### The band gap and volume per atom of crystals that contain oxygen

Listed below are 20 crystals that contain oxygen with their band gap and volume per atom, each worked out in the unnamed code with PBEsol.

| crystal | structure | band gap (eV) | volume per atom (Å³) |
|---|---|---|---|
| AlPO4 | I-4 | 5.8 | 15.7 |
| W3O | Pm-3n | 0.0 | 14.1 |
| NiO | NiAs type | 0.0 | 8.6 |
| Zr3O | P6_322 | 0.0 | 17.4 |
| Zr2O | P6_3/mmc | 0.0 | 15.9 |
| SiO2 | Cmcm | 5.5 | 17.9 |
| RbBiO3 | cubic perovskite | 0.0 | 15.3 |
| SrGeO3 | P-62m | 3.0 | 15.7 |
| TiO | Pm-3m | 0.0 | 10.9 |
| SrTiO3 | Cm | 2.0 | 11.8 |
| Zn4HO4 | P2/m | 0.0 | 11.0 |
| ZnO | P4_2/mnm | 0.7 | 12.3 |
| CoO | R-3m | 0.0 | 9.0 |
| FeAgO2 | R-3m | 1.1 | 12.5 |
| CrO2 | P6_3/mmc | 0.3 | 10.6 |
| Zn8SO7 | Cm | 0.5 | 12.6 |
| Hf3TiO8 | Pm-3m | 1.6 | 10.3 |
| In2O | antifluorite | 0.0 | 20.4 |
| Eu2O3 | P-3m1 | 1.5 | 14.1 |
| ScBiO3 | R3c | 3.1 | 13.5 |

The volume per atom does not follow the band gap in any obvious way across this set of crystals.